### Results for point defects in crystals that contain antimony: change in volume per atom, distance to the site's neighbours and substitution energy

The table below lists the change in volume per atom, distance to the site's neighbours and substitution energy of 9 point defects in crystals that contain antimony, calculated with SevenNet-0+D3(BJ) in SevenNet 0.13.0.

```
crystal       crystal structure                      defect  change in volume (%)  mean distance to neighbours (Å)  substitution energy (eV)
Sb4SeS5                      Cm  Ti-doped, cell of 30 atoms                 -2.19                            2.488                     -3.03
SbI3Cl8                     P-1   O-doped, cell of 36 atoms                 -1.22                            1.830                      0.82
Bi3SbTe5Se                   P1  Sn-doped, cell of 30 atoms                 -0.66                            3.086                     -0.15
Sb2TeSe2                    R3m  As-doped, cell of 35 atoms                 -0.58                            2.921                      0.69
Al3In2Sb2As3                R3m  Te-doped, cell of 30 atoms                  0.21                            2.818                     -0.40
Bi3Sb3Te5Se4                 Cm  Cl-doped, cell of 30 atoms                  0.77                            3.168                     -0.79
Al4GaSb5                   Imm2  Cd-doped, cell of 30 atoms                  0.85                            2.782                      0.18
Ga4SbAs2P                  P3m1  Se-doped, cell of 32 atoms                  1.01                            2.544                     -0.42
BiSbO4                     Cmmm   F-doped, cell of 24 atoms                  1.55                            2.064                     -0.91
```

Sorting the crystals by substitution energy did not bring the change in volume per atom into any clear order. The highest substitution energy in the table was found for O-doped SbI3Cl8, at 0.82 eV. The lowest substitution energy was that of Ti-doped Sb4SeS5, at -3.03 eV.

The energies listed are for neutral defects, taking the pure elements as the source and sink of atoms.